The elastic constant C12, transverse speed of sound and elastic constant C11 of 8 crystals of space group I4_1md that contain oxygen were calculated with MACE-MPA-0, using MACE, and are collected in the table.

| crystal | C12 (GPa) | transverse speed of sound (km/s) | C11 (GPa) |
|---|---|---|---|
| HfGeO4 | 20.34 | 3.452 | 356.11 |
| Ba2O3 | 22.82 | 1.749 | 90.36 |
| ScTaO4 | 25.07 | 3.643 | 391.32 |
| TiSiO4 | 33.45 | 5.818 | 465.92 |
| HfVO4 | 52.72 | 3.558 | 388.51 |
| IrSnO4 | 54.18 | 2.917 | 339.77 |
| VSiO4 | 71.59 | 5.453 | 442.33 |
| TiRuO4 | 86.03 | 3.723 | 389.84 |

TiSiO4 has the highest elastic constant C11 in the table (465.92 GPa), and Ba2O3 the lowest elastic constant C11 (90.36 GPa). A higher elastic constant C11 generally goes with a higher transverse speed of sound in this set. ScTaO4 and TiRuO4 depart from this tendency. ScTaO4 has the higher elastic constant C11 (391.32 GPa against 389.84 GPa), yet its transverse speed of sound (3.643 km/s) is lower than that of TiRuO4 (3.723 km/s).